**Computed mean nearest-neighbour distance, minimum direct gap and formation energy for crystals of space group C2**

The following table gives calculated values for 13 crystals of space group C2. The mean nearest-neighbour distance, minimum direct gap and formation energy were computed with r2SCAN, and all runs were performed with the unnamed code.

\begin{tabular}{lrrr}
\hline
crystal & mean nearest-neighbour distance (Å) & minimum direct gap (eV) & formation energy (eV/atom) \\
\hline
Si2CO6 & 1.481 & 7.29 & -2.30 \\
SiO2 & 1.612 & 6.53 & -2.97 \\
AlGaP2O8 & 1.571 & 5.75 & -2.58 \\
GeC3O8 & 1.399 & 5.17 & -1.11 \\
Li4TiCO6 & 1.659 & 4.69 & -2.34 \\
YScTa2O8 & 1.950 & 4.49 & -3.49 \\
SnC3O8 & 1.418 & 3.67 & -1.09 \\
Mg6TeS5 & 2.478 & 3.20 & -1.54 \\
Al2Au2SeS3 & 2.312 & 2.64 & -0.71 \\
YSc4GaN6 & 2.216 & 1.68 & -1.74 \\
Mg3Si2GeP6 & 2.340 & 0.86 & -0.40 \\
Au4Br3N3 & 2.178 & 0.46 & 0.85 \\
In2CuAgTe2Se2 & 2.558 & 0.22 & -0.44 \\
\hline
\end{tabular}

Where the mean nearest-neighbour distance is larger, the minimum direct gap is usually smaller. One departure from the trend concerns Mg6TeS5 and Au4Br3N3. With a mean nearest-neighbour distance of 2.478 Å, Mg6TeS5 lies above Au4Br3N3 at 2.178 Å, but its minimum direct gap, 3.20 eV, is larger than that of Au4Br3N3, 0.46 eV. Of the crystals in the table, In2CuAgTe2Se2 has the largest mean nearest-neighbour distance, at 2.558 Å, and GeC3O8 the smallest, at 1.399 Å.